### Computed defect formation energy, maximum shift of a host atom and outward shift of the neighbours for point defects in crystals that contain silicon

Using VASP 6.6.1 at the r2SCAN level, the defect formation energy, maximum shift of a host atom and outward shift of the neighbours were worked out for 10 point defects in crystals that contain silicon, as the table shows.

| crystal | crystal structure | defect | defect formation energy (eV) | max. shift of a host atom (Å) | mean outward shift of neighbours (Å) |
|---|---|---|---|---|---|
| SiC | P6_3mc | Si vacancy (site 2 of 3), cell of 47 atoms | 7.30 | 0.315 | 0.3 |
| TiPtSi | Pnma | Si-on-Ti antisite, cell of 24 atoms | 4.15 | 0.213 | 0.0 |
| Si3Ge2 | R3m | Ge vacancy (site 4 of 4), cell of 29 atoms | 3.29 | 2.213 | -0.6 |
| SiGe3 | P-6m2 | Ge vacancy (site 2 of 3), cell of 31 atoms | 2.55 | 0.385 | -0.1 |
| HfPdSi | Pnma | Pd-on-Hf antisite, cell of 24 atoms | 2.15 | 0.081 | 0.0 |
| TiPd5Si | P4/mmm | Ti-on-Si antisite, cell of 28 atoms | 1.42 | 0.056 | 0.1 |
| Ti2TaNbSi4 | Pmmm | Nb-on-Si antisite (site 2 of 2), cell of 32 atoms | 1.01 | 0.192 | 0.0 |
| Ru4SiGe3 | R3 | Ge-on-Si antisite, cell of 32 atoms | 0.69 | 0.060 | 0.0 |
| Si3Sn | Cmcm | Si-on-Sn antisite, cell of 32 atoms | 0.30 | 0.174 | -0.2 |
| W3MoSi8 | Cmmm | Mo-on-W antisite (site 1 of 2), cell of 36 atoms | -0.48 | 0.003 | 0.0 |

The largest maximum shift of a host atom belonged to the Ge vacancy in Si3Ge2 (2.213 Å), the smallest to the Mo-on-W antisite in W3MoSi8 (0.003 Å). Crystals with a higher defect formation energy mostly had a larger maximum shift of a host atom as well.

A counterexample came from the Ti-on-Si antisite in TiPd5Si and the Si-on-Sn antisite in Si3Sn: with 1.42 eV the defect formation energy of the Ti-on-Si antisite in TiPd5Si was higher than the 0.30 eV of the Si-on-Sn antisite in Si3Sn, but its maximum shift of a host atom of 0.056 Å was smaller than 0.174 Å. The expected order also failed to hold for the Si vacancy in SiC and the Ge vacancy in Si3Ge2. It was the Si vacancy in SiC that had the higher defect formation energy, 7.30 eV against 3.29 eV, but the maximum shift of a host atom of the Si vacancy in SiC was smaller, 0.315 Å against 2.213 Å for the Ge vacancy in Si3Ge2. The 3 crystals that contain germanium had a mean maximum shift of a host atom of 0.886 Å, the rest one of 0.148 Å. The energies given were for neutral defects, measured against the pure elements as the source and sink of atoms.